### Density, Young's modulus and bulk modulus across crystals that contain sodium, calculated values

I ran PET-OMAD-S calculations in UPET 0.3.1 for 9 crystals that contain sodium and collected their density, Young's modulus and bulk modulus in the table below. Mean atomic masses are taken from the formulas, not from the calculations.

| crystal | structure | density (g/cm³) | Young's modulus (GPa) | mean atomic mass (u) | bulk modulus (GPa) |
|---|---|---|---|---|---|
| Na5Li3Te4 | P-43m | 3.13 | 24 | 54 | 21.45 |
| Na2IBr | P4/mmm | 3.53 | 26 | 63 | 17.88 |
| Na2Zn2SiSe | P4mm | 3.85 | 32 | 47 | 35.62 |
| Na4Br3Cl | Pm-3m | 3.03 | 32 | 46 | 21.79 |
| Na7LiSe4 | P-43m | 2.68 | 35 | 40 | 25.53 |
| Na4Ag4TeSe2S | I4mm | 5.37 | 41 | 70 | 37.07 |
| NaLaZn2Ag2 | Cm | 6.57 | 44 | 85 | 53.38 |
| NaLi3Cr2O8 | C2/m | 2.85 | 57 | 20 | 48.85 |
| NaLiH2 | P4/mmm | 1.20 | 58 | 8 | 35.75 |

Of all entries, NaLaZn2Ag2 shows the highest bulk modulus (53.38 GPa), while Na2IBr shows the lowest bulk modulus (17.88 GPa). Sorting the table by Young's modulus puts most crystals in a similar order by bulk modulus, so a higher Young's modulus usually means a higher bulk modulus. Not every crystal fits. Compared with NaLaZn2Ag2, NaLiH2 has a higher Young's modulus (58 GPa versus 44 GPa) but a lower bulk modulus (35.75 GPa versus 53.38 GPa).